Calculated density, mean nearest-neighbour distance and effective electron mass of crystals that contain boron

Listed here are 10 crystals that contain boron with their density, mean nearest-neighbour distance and effective electron mass. The values come from calculations with r2SCAN+D4, run in VASP.

```
crystal	density (g/cm³)	mean nearest-neighbour distance (Å)	electron mass (mₑ)
BPO4 (I-4)	2.823	1.4730	0.6
GaB7N8 (Imm2)	2.734	1.4769	0.6
GaB3N4 (Imm2)	3.142	1.5010	0.6
AgBO2 (I-42d)	6.816	1.7228	0.5
BSb (zinc blende)	6.124	2.2685	0.3
MgB2H8 (P4_2nm)	0.979	1.2870	0.6
GaBN2 (P-4m2)	5.376	1.7056	0.5
B12AsP (R3m)	3.138	1.7700	0.3
BP (zinc blende)	3.013	1.9555	0.3
B2SbP (R3m)	4.930	2.0263	0.3
```

Between MgB2H8, at 0.979 g/cm³, and AgBO2, at 6.816 g/cm³, lie all other densities of the table. In most cases, a crystal whose density is higher also has a larger mean nearest-neighbour distance.

Against the trend, AgBO2 combines a higher density than B2SbP (6.816 g/cm³ versus 4.930 g/cm³) with a smaller mean nearest-neighbour distance (1.7228 Å versus 2.0263 Å). Another exception is formed by GaBN2 and BP, since GaBN2 combines the higher density (5.376 g/cm³, versus 3.013 g/cm³ for BP) with a mean nearest-neighbour distance that is smaller (1.7056 Å, versus 1.9555 Å).